The table below lists the density of states near the Fermi level and formation energy of 14 crystals of space group Cm that contain nitrogen, calculated with r2SCAN in GPAW. You can get the mean atomic mass from the formula alone, without any calculation of the crystal.

| crystal | DOS within 0.2 eV of the Fermi level (states/eV per atom) | mean atomic mass (u) | formation energy (eV/atom) |
|---|---|---|---|
| AlB3Sb2N2 | 0.197 | 41.4 | 0.1570 |
| B4SbN3 | 0.203 | 25.9 | −0.3254 |
| TaW2N3 | 0.422 | 98.4 | −0.5492 |
| AlB3AsN3 | 0.062 | 22.0 | −0.5662 |
| Ta2W3N5 | 0.421 | 98.3 | −0.6160 |
| HfWN | 0.290 | 125.4 | −0.8438 |
| TaNbN2 | 0.249 | 75.5 | −0.9190 |
| TiWN | 0.337 | 81.9 | −0.9342 |
| Ta5NbN3 | 0.335 | 115.5 | −1.0327 |
| Ta4Nb2N3 | 0.345 | 105.7 | −1.0418 |
| Zr2VWN4 | 0.392 | 59.2 | −1.0831 |
| Zr2Ta3NbN3 | 0.303 | 95.6 | −1.1679 |
| Ta3NbN5 | 0.172 | 78.4 | −1.2629 |
| TaNb2N3 | 0.056 | 68.1 | −1.3413 |

In this table, formation energy and mean atomic mass show no clear relation. The 3 crystals that contain boron have a mean formation energy of −0.2449 eV/atom, the others one of −0.9811 eV/atom.